Listed below are the defect formation energy and maximum atomic spin moment of 7 point defects in crystals that contain silicon, each computed at the PBEsol level with Quantum ESPRESSO 7.5.

<table>
<tr><th>crystal</th><th>crystal structure</th><th>defect</th><th>defect formation energy (eV)</th><th>max. spin moment of an atom (μB)</th></tr>
<tr><td>MgZnSi2O6</td><td>R3</td><td>Mg vacancy, cell of 39 atoms</td><td>8.65</td><td>0.146</td></tr>
<tr><td>Si2GeN4</td><td>Cc</td><td>Si vacancy (site 1 of 2), cell of 27 atoms</td><td>10.45</td><td>0.435</td></tr>
<tr><td>Ge2SiN4</td><td>I-42d</td><td>Ge vacancy, cell of 27 atoms</td><td>8.46</td><td>0.435</td></tr>
<tr><td>SiO2</td><td>P4_2/mnm</td><td>F interstitial, cell of 25 atoms</td><td>5.33</td><td>0.485</td></tr>
<tr><td>Si3Ge3N8</td><td>P-6</td><td>Ge vacancy, cell of 41 atoms</td><td>9.36</td><td>0.617</td></tr>
<tr><td>LaFeSi</td><td>P4/nmm</td><td>La-on-Fe antisite, cell of 24 atoms</td><td>3.63</td><td>0.696</td></tr>
<tr><td>FeCo2Si</td><td>Heusler</td><td>Fe-on-Co antisite, cell of 32 atoms</td><td>−0.25</td><td>2.742</td></tr>
</table>

A tendency was seen for the defect formation energy to be lower in crystals with a larger maximum atomic spin moment. An exception was the Ge vacancy in Si3Ge3N8, whose maximum atomic spin moment of 0.617 μB exceeded the 0.435 μB of the Ge vacancy in Ge2SiN4, while its defect formation energy of 9.36 eV was higher than the 8.46 eV of the Ge vacancy in Ge2SiN4. With 10.45 eV, the Si vacancy in Si2GeN4 showed the highest defect formation energy of all entries. At the other end, the defect formation energy of the Fe-on-Co antisite in FeCo2Si was −0.25 eV. Only neutral defects were considered, with energies referenced to exchange of atoms with the pure elements.